Table of maximum atomic spin moment and maximum gap near the Fermi level for point defects in crystals that contain oxygen

For each of 13 point defects in crystals that contain oxygen, the table gives maximum atomic spin moment and maximum gap near the Fermi level. The values come from calculations with PBE, carried out in SIESTA. The calculations used structures previously relaxed with PBEsol.

```
crystal    crystal structure                                      defect  max. spin moment of an atom (μB)  max. gap near the Fermi level (eV)
NaLiTa2O6                 R3  Ta vacancy (site 1 of 2), cell of 39 atoms                              0.31                                 1.0
Zn3BeO4                I-42m                Be vacancy, cell of 31 atoms                              0.35                                 1.6
CdMoSiO6                P312                 O vacancy, cell of 26 atoms                              0.70                                 1.9
CaSO4                 P6_222                 S vacancy, cell of 35 atoms                              0.95                                 2.7
MgZnO2                  R-3m                Mg vacancy, cell of 27 atoms                              0.18                                 2.9
Hf3TiO8                P-43m                Hf vacancy, cell of 23 atoms                              0.51                                 3.0
LiNbO3                   R-3                   F-doped, cell of 40 atoms                              0.36                                 3.2
YTaO4                   P2/c                 Y vacancy, cell of 23 atoms                              0.14                                 3.5
Li2TaNbO6                 R3                  Sn-doped, cell of 40 atoms                              0.18                                 3.8
SiO2                  P3_221                                     16.7% N                              0.71                                 4.1
Sc2AlGaO6                 R3                  Zr-doped, cell of 40 atoms                              0.26                                 4.2
LuYO2F2                  R3m                  Se-doped, cell of 24 atoms                              0.69                                 4.4
ScAl3O6                   R3  Al vacancy (site 2 of 3), cell of 39 atoms                              0.38                                 4.7
```

A relation between maximum atomic spin moment and maximum gap near the Fermi level cannot be made out from these values.